# Computed surface energy and mean nearest-neighbour distance of films with (111) faces

The following table summarizes calculated surface energy and mean nearest-neighbour distance for 10 films with (111) faces. The calculations employed PET-OMat-S as implemented in UPET 0.3.1.

| crystal | crystal structure | film | surface energy (J/m²) | mean nearest-neighbour distance (Å) |
|---|---|---|---|---|
| Mo(111) | bcc | 4.6 Å | 3.0 | 2.457 |
| CuRu3(111) | Cu3Au type | 8.6 Å | 1.9 | 2.566 |
| Ni3Pt(111) | Cu3Au type | 6.3 Å | 1.9 | 2.537 |
| CdPt3(111) | Cu3Au type | 4.6 Å | 1.2 | 2.762 |
| NiSi2(111) | fluorite | 12.6 Å | 1.1 | 2.329 |
| Ag3Pt(111) | Cu3Au type | 6.9 Å | 0.9 | 2.846 |
| LiAl3(111) | Cu3Au type | 14.0 Å | 0.7 | 2.806 |
| Ag(111) | fcc | 16.8 Å | 0.7 | 2.929 |
| Mg2Ge(111) | antifluorite | 3.7 Å | 0.6 | 2.731 |
| MgIn3(111) | Cu3Au type | 10.7 Å | 0.3 | 3.231 |

With some exceptions, the crystals with a higher surface energy show a smaller mean nearest-neighbour distance. This tendency is not without exceptions. Although Ag3Pt(111) has the higher surface energy (0.9 J/m² against 0.6 J/m² for Mg2Ge(111)), its mean nearest-neighbour distance of 2.846 Å is larger than that of Mg2Ge(111), 2.731 Å. Similarly, CuRu3(111) and NiSi2(111) depart from the trend: although the surface energy of CuRu3(111) is higher (1.9 J/m² compared with 1.1 J/m²), its mean nearest-neighbour distance is larger (2.566 Å versus 2.329 Å). Of all entries, Mo(111) shows the highest surface energy, 3.0 J/m², whereas the surface energy of MgIn3(111), 0.3 J/m², is the lowest.